Crystals of three elements: calculated density, formation energy, density of states near the Fermi level and mean nearest-neighbour distance

Below are the density, formation energy, density of states near the Fermi level and mean nearest-neighbour distance for 7 crystals of three elements. All values come from PBE calculations that I ran in the unnamed code.

| crystal | structure | density (g/cm³) | formation energy (eV/atom) | DOS within 0.2 eV of the Fermi level (states/eV per atom) | mean nearest-neighbour distance (Å) |
|---|---|---|---|---|---|
| VInO3 | R32 | 6.1 | −1.808 | 0.483 | 2.0542 |
| Hf4CN3 | Cmmm | 13.3 | −1.536 | 0.274 | 2.2766 |
| YNi2Ge2 | I4/mmm | 7.2 | −0.697 | 0.677 | 2.5157 |
| Ni3Au3Sn2 | R-3m | 12.5 | −0.042 | 0.503 | 2.6252 |
| InPt2Sb | P2_1/m | 13.1 | −0.348 | 0.458 | 2.7502 |
| Ag5PdSn2 | Pmm2 | 9.7 | −0.102 | 0.292 | 2.9080 |
| Y6ZnAg | P-6m2 | 5.3 | −0.033 | 1.237 | 3.2828 |

Crystals with a higher density tend to have a lower density of states near the Fermi level, though not in every case. I find that YNi2Ge2 and VInO3 break the tendency. YNi2Ge2 has the higher density (7.2 g/cm³ to 6.1 g/cm³), while its density of states near the Fermi level, 0.677 states/eV per atom, is higher than that of VInO3, 0.483 states/eV per atom. Of all entries, Hf4CN3 shows the highest density (13.3 g/cm³), while Y6ZnAg shows the lowest density (5.3 g/cm³).